I ran PET-OMat-S+D3(BJ) calculations in UPET for 8 sheets that contain hafnium, and the table below gives the mean nearest-neighbour distance, layer spacing and energy above the bulk that came out of them.

| crystal | form | mean nearest-neighbour distance (Å) | layer spacing (Å) | energy above the bulk (J/m²) |
|---|---|---|---|---|
| ZrHfO4 | 2 layers | 2.1024 | 4.59 | 0.455 |
| ZrHfS6 | 2 layers | 2.3330 | 8.78 | 0.390 |
| HfS2 | 3 layers | 2.5386 | 5.74 | 0.429 |
| HfS3 | 2 layers | 2.3280 | 8.78 | 0.395 |
| HfBrN | 2 layers | 2.3715 | 9.75 | 0.323 |
| Hf2TiSnS8 | 2 layers | 2.4927 | 5.72 | 0.408 |
| HfSn3Se4S4 | 2 layers | 2.6185 | 5.99 | 0.353 |
| Hf3SeS5 | 2 layers | 2.5451 | 5.84 | 0.416 |

The largest layer spacing belongs to HfBrN and the smallest layer spacing belongs to ZrHfO4, with values of 9.75 Å and 4.59 Å. The layer spacing tends to move opposite to the energy above the bulk, in the sense that crystals whose energy above the bulk is higher mostly have a smaller layer spacing. Not every pair fits, though. HfS3 has an energy above the bulk of 0.395 J/m² and HfSn3Se4S4 one of 0.353 J/m², so HfS3 is the one with the higher energy above the bulk, and still its layer spacing of 8.78 Å is larger than the 5.99 Å of HfSn3Se4S4.